The Debye temperature, maximum zone-centre phonon frequency without LO shift, shear modulus and lattice parameter a tabulated here were calculated for 13 crystals with the half-Heusler structure. The calculations used PET-OMat-S+D3(BJ) and were run in UPET 0.3.1.

```
crystal  elastic Debye temperature (K)  max. phonon at Γ, no LO shift (cm⁻¹)  shear modulus (GPa)  a (Å)
LiGaC                              768                                   550                  127  4.920
LiZnN                              662                                   484                   91  4.852
LiZnP                              540                                   397                   63  5.640
HfNiSi                             426                                   318                   98  5.715
NbRuP                              408                                   283                   73  5.802
LuNiP                              375                                   264                   74  5.775
TiPtSi                             373                                   305                   74  5.831
TiPdGe                             356                                   257                   55  5.892
NbRuAs                             354                                   252                   64  5.917
ZrPtSi                             333                                   270                   66  6.067
HfPtSi                             309                                   269                   73  6.039
HfPtGe                             269                                   180                   60  6.121
NbRuBi                             256                                   214                   48  6.260
```

At 550 cm⁻¹, the maximum zone-centre phonon frequency without LO shift of LiGaC exceeds that of every other entry, and at 180 cm⁻¹, the maximum zone-centre phonon frequency without LO shift of HfPtGe is below all the rest. As a rule, though not without exceptions, the crystals with a higher maximum zone-centre phonon frequency without LO shift are also those with a higher Debye temperature. ZrPtSi and LuNiP illustrate an exception: the maximum zone-centre phonon frequency without LO shift of ZrPtSi (270 cm⁻¹) is higher than that of LuNiP (264 cm⁻¹), but the Debye temperature of ZrPtSi (333 K) is lower than that of LuNiP (375 K). If the table is divided according to whether the crystals contain lithium, the 3 that do have a mean maximum zone-centre phonon frequency without LO shift of 477 cm⁻¹ and the rest 261 cm⁻¹.